For 9 crystals of three elements, bulk modulus, Debye temperature and longitudinal speed of sound were calculated with PET-OMAD-S using UPET 0.3.1. The results are tabulated below.

```
crystal                bulk modulus (GPa)  elastic Debye temperature (K)  longitudinal speed of sound (km/s)
Al3Ga5Au4 (P-43m)                      92                            176                                3.54
Si3Ge3N8 (R-3m)                       268                            974                               10.03
Au6GeSn (Pmm2)                        126                            141                                3.07
Na2Pd3Se4 (Fddd)                       27                            144                                2.57
MgZnSn (half-Heusler)                  55                            241                                3.93
Ca2CuO3 (Immm)                        119                            564                                6.93
ZrHf3Si8 (Cm)                         131                            461                                5.86
SiGe2Pb (Cm)                           54                            233                                3.81
VMo3C2 (Pc)                           270                            583                                7.29
```

A higher Debye temperature generally goes with a higher longitudinal speed of sound in this set. One exception is Na2Pd3Se4 compared with Au6GeSn: its Debye temperature is higher (144 K against 141 K), but its longitudinal speed of sound is lower (2.57 km/s against 3.07 km/s).

Of the crystals listed, Si3Ge3N8 has the highest Debye temperature (974 K) and Au6GeSn the lowest Debye temperature (141 K). Of the crystals listed, 3 contain silicon. Their mean Debye temperature is 556 K, compared with 308 K for the others.